Table of band gap and formation energy for crystals that contain lanthanum

Using SIESTA, the band gap and formation energy of 8 crystals that contain lanthanum were calculated with vdW-DF-cx. The results are tabulated below. The synthesis of all of these crystals is not shown to be possible by such calculations. Some exist only on paper.

| crystal | band gap (eV) | formation energy (eV/atom) |
|---|---|---|
| LaYScAlO6 (R3) | 4.32 | −3.63 |
| NaLaZr2O6 (Amm2) | 3.16 | −3.48 |
| NaLaMgMoO6 (F-43m) | 1.84 | −2.79 |
| KLaSn2O6 (P4/mmm) | 0.87 | −2.36 |
| LaGaGe (I4_1md) | 0.00 | −0.77 |
| NaLaPb2O6 (Amm2) | 0.00 | −1.73 |
| La2ScTa (Pmm2) | 0.00 | 0.45 |
| LaAgO3 (cubic perovskite) | 0.00 | −1.73 |

Of the listed crystals, La2ScTa has the highest formation energy, at 0.45 eV/atom, and LaYScAlO6 the lowest, at −3.63 eV/atom. Where the formation energy is higher, the band gap is usually smaller.